Crystals of three elements: band gaps

This table gives the band gaps of 8 crystals of three elements. The figures were calculated, using PBE+rVV10L within VASP. We take the structures as relaxed with PBE+D3(BJ), a separate method from the one behind the tabulated values. The mean atomic mass in the table is not a calculated result. It follows directly from the chemical formula.

| crystal | structure | band gap (eV) | mean atomic mass (u) |
|---|---|---|---|
| ZrPt3Se8 | P-3m1 | 0.0 | 109.0 |
| ReWSe4 | Pm | 0.0 | 114.3 |
| Bi3Te2Se | P-3m1 | 0.0 | 160.2 |
| CdSnO2 | P2_1/m | 0.5 | 65.8 |
| WMo2S6 | Cm | 0.8 | 63.1 |
| TaAlTe4 | P-6m2 | 0.0 | 119.7 |
| TiSnS4 | P-3m1 | 0.3 | 49.1 |
| MgH2O2 | P-3m1 | 4.4 | 11.7 |

The band gap and the mean atomic mass tend to move in opposite directions: a larger band gap mostly goes with a lower mean atomic mass. Compare CdSnO2 with TiSnS4. The band gap is 0.5 eV for CdSnO2 and 0.3 eV for TiSnS4, so CdSnO2 has the larger band gap, but its mean atomic mass is higher: 65.8 u against 49.1 u.